This entry collects ionisation energy, electron affinity, surface energy and band gap of 10 films that contain aluminium, each obtained with PBEsol in GPAW 26.7.0.

```
crystal,crystal structure,film,ionisation energy (eV),electron affinity (eV),surface energy (J/m²),band gap (eV)
Al2SbP(11-20),P3m1,12.3 Å,4.8,4.0,0.53,0.806
Al3Sb2As(11-20),P3m1,8.5 Å,5.0,4.3,0.62,0.740
Al6Sb3As2P(010),Cm,18.7 Å,4.8,4.4,0.62,0.417
AlAs(11-20),wurtzite,12.0 Å,5.4,3.9,0.74,1.498
AlInP2(010),Cm,6.0 Å,5.6,4.4,0.80,1.210
Al3In2AsP4(100),Imm2,8.0 Å,5.6,4.2,0.81,1.314
AlBSbAs(11-20),R3m,7.7 Å,5.0,4.4,0.84,0.553
Al3AsP2(100),Imm2,5.9 Å,5.5,5.2,0.98,0.291
AlB3As2P2(010),Cm,8.5 Å,5.2,4.8,1.03,0.370
ScAlN2(11-20),P3m1,5.0 Å,4.3,2.6,1.73,1.765
```

The band gap ranges from 0.291 eV for Al3AsP2(100) to 1.765 eV for ScAlN2(11-20). As a rule, though not strictly, the band gap falls as the electron affinity rises in this table.

AlInP2(010) and Al3Sb2As(11-20) go against this tendency: AlInP2(010) has the larger electron affinity (4.4 eV against 4.3 eV), yet its band gap is larger (1.210 eV against 0.740 eV). For the 7 crystals that contain arsenic, the mean band gap comes to 0.740 eV, while the other crystals give 1.260 eV.